### Films that contain titanium: work function and density of states near the Fermi level

The table below lists the work function and density of states near the Fermi level of 19 films that contain titanium. All values were calculated with PBE in VASP. A separate method, PBEsol, was used to relax the crystal structures before these calculations were made.

```
crystal          crystal structure                     film  work function (eV)  DOS within 0.2 eV of the Fermi level (states/eV per atom)
HfTi2N3(001)                  Immm                   13.7 Å               3.219                                                       0.37
TiNbC(11-20)                  P3m1                    7.6 Å               3.278                                                       0.82
TiNbAlC(11-20)               P-6m2                    7.6 Å               3.438                                                       0.59
Ti3Be2Ga(10-10)              P-3m1                   14.6 Å               3.532                                                       0.99
TiS(11-20)                 WC type                    9.7 Å               3.535                                                       0.87
TiC(110)                 rock salt                    6.1 Å               3.609                                                       0.24
TiTa2(0001)                  P-3m1                    8.5 Å               3.638                                                       1.67
HfTiSi2(100)                Pmn2_1                    7.4 Å               3.760                                                       0.60
TiRuGe(001)                      –  12 Å, Ti at the surface               3.837                                                       0.47
TiGe2(100)                    Fddd                    5.0 Å               3.936                                                       0.73
TiMoC2(11-20)                P-6m2                    7.1 Å               3.978                                                       0.55
ZrTiSi2Ge2(100)                 C2                    8.7 Å               3.997                                                       0.46
Ti2SiGe(010)                  C2/m                    3.6 Å               4.090                                                       1.13
Ti2Ge2SnSb(100)                  –   7 Å, Sn at the surface               4.117                                                       0.88
TiSb2(101)                  I4/mcm                   10.8 Å               4.182                                                       0.62
TiCu(001)                   P4/nmm                   17.5 Å               4.184                                                       0.95
TiWGe(10-10)                 P-62m                    6.1 Å               4.247                                                       0.93
TiAl2Ag(110)                P4/mmm                    8.1 Å               4.266                                                       0.68
TiMoN2(10-10)                P-3m1                    4.9 Å               4.279                                                       0.52
```

Looking at the density of states near the Fermi level, the two ends of the range are TiTa2(0001) with 1.67 states/eV per atom and TiC(110) with 0.24 states/eV per atom. Knowing the work function of a crystal here does not say much about its density of states near the Fermi level. Although the work function of TiC(110) (3.609 eV) is almost equal to that of TiTa2(0001) (3.638 eV), the density of states near the Fermi level differs clearly: 0.24 states/eV per atom against 1.67 states/eV per atom.